Calculations with HSE06 in the unnamed code provided the substitution energy, gap between filled and empty levels and distance to the site's neighbours of 11 point defects in crystals that contain tin, which are summarized in the table below.

| crystal | crystal structure | defect | substitution energy (eV) | gap between filled and empty levels (eV) | mean distance to neighbours (Å) |
|---|---|---|---|---|---|
| Ca2SnO4 | Pbam | Si-doped, cell of 28 atoms | -1.968 | 4.48 | 1.8808 |
| Sr4SnO6 | R-3c | Pb-doped, cell of 44 atoms | 2.841 | 4.19 | 2.1832 |
| Ba2SnO4 | I4/mmm | Pb-doped, cell of 35 atoms | 2.889 | 3.86 | 2.1470 |
| SnO2 | Pa-3 | Te-doped, cell of 24 atoms | 3.293 | 2.49 | 2.1584 |
| ZnSnP2 | I-42d | N-doped, cell of 32 atoms | 1.529 | 1.16 | 2.1374 |
| Cu2ZnSnSe4 | I-42m | Zr-doped, cell of 40 atoms | -2.253 | 1.01 | 2.5504 |
| CdSnO3 | Pnma | Ga-doped, cell of 40 atoms | 2.309 | 0.37 | 2.0054 |
| Ga4SnSb2Te | I-42m | Bi-doped, cell of 32 atoms | 1.152 | 0.00 | 2.7509 |
| CdSnP2 | I-42d | Ga-doped, cell of 32 atoms | 0.600 | 0.00 | 2.4113 |
| Ba3SnO | Pm-3m | Si-doped, cell of 35 atoms | 1.348 | 0.00 | 3.8182 |
| ZnHgSn2Sb4 | I-4 | In-doped, cell of 32 atoms | -0.010 | 0.00 | 2.8197 |

There is a general tendency for the distance to the site's neighbours to be smaller in crystals whose gap between filled and empty levels is larger. An exception is found in Pb-doped Sr4SnO6 and Ga-doped CdSnO3. The gap between filled and empty levels is 4.19 eV for Pb-doped Sr4SnO6 and 0.37 eV for Ga-doped CdSnO3, so Pb-doped Sr4SnO6 has the larger gap between filled and empty levels, while its distance to the site's neighbours, 2.1832 Å, is larger than that of Ga-doped CdSnO3, 2.0054 Å. The 6 crystals that contain oxygen have a mean gap between filled and empty levels of 2.56 eV, the others one of 0.43 eV. The defect energies are for neutral defects, with atoms exchanged with the pure elements.